# Computed band gap and effective electron mass of crystals that contain calcium

The table lists band gap and effective electron mass for 8 crystals that contain calcium. All values were calculated with PBE+D3(BJ) in the unnamed plane-wave code.

| crystal | structure | band gap (eV) | electron mass (mₑ) |
|---|---|---|---|
| CaAsTe3 | R-3 | 0.81 | 0.3 |
| CaMg2HgO4 | R3m | 1.31 | 0.4 |
| CaPb3I8 | P-3m1 | 2.64 | 0.4 |
| CaCdCl4 | P2/m | 3.79 | 0.5 |
| CaCdI4 | P2/m | 2.29 | 0.6 |
| Ca3MgCl8 | C2/m | 4.90 | 0.7 |
| CaCl2 | R-3m | 5.18 | 0.9 |
| Ca2BrCl3 | P3m1 | 4.96 | 1.0 |

Ca2BrCl3 and CaAsTe3 mark the two ends of the range in effective electron mass, with 1.0 mₑ and 0.3 mₑ. Crystals with a larger effective electron mass mostly have a larger band gap as well. The trend does not hold for CaCdI4 and CaPb3I8. Although the effective electron mass of CaCdI4 is larger (0.6 mₑ versus 0.4 mₑ), its band gap is smaller (2.29 eV versus 2.64 eV). Split by whether they contain chlorine, the crystals differ in mean effective electron mass: 0.8 mₑ for those 4, 0.4 mₑ for the others.